For 6 crystals that contain silicon, we calculated the effective electron mass and band gap with r2SCAN, using GPAW 26.7.0. The results are collected in the following table. The mean atomic mass is taken from the formula of each crystal rather than from the calculations.

| crystal | electron mass (mₑ) | mean atomic mass (u) | band gap (eV) |
|---|---|---|---|
| SiGeSn2O8 (Cmm2) | 0.3 | 38.84 | 2.3 |
| Si5Ge7 (R3) | 0.3 | 54.07 | 0.5 |
| Si5GeC6 (P3m1) | 0.5 | 23.76 | 2.1 |
| SnSiO4 (Pmma) | 0.6 | 35.13 | 3.1 |
| SiO2 (I4/mmm) | 0.6 | 20.03 | 6.1 |
| Zr2HfSiO8 (C222) | 0.9 | 43.08 | 3.9 |

Looking at the band gap column, the values range from 0.5 eV for Si5Ge7 up to 6.1 eV for SiO2. Crystals with a larger effective electron mass mostly have a larger band gap as well. An exception: Si5GeC6 has an effective electron mass of 0.5 mₑ and SiGeSn2O8 one of 0.3 mₑ, so the effective electron mass of Si5GeC6 is larger. Even so, the band gap of Si5GeC6 (2.1 eV) is smaller than that of SiGeSn2O8 (2.3 eV). If you take only the 3 crystals that contain germanium, the mean band gap is 1.6 eV, compared with 4.4 eV for the rest.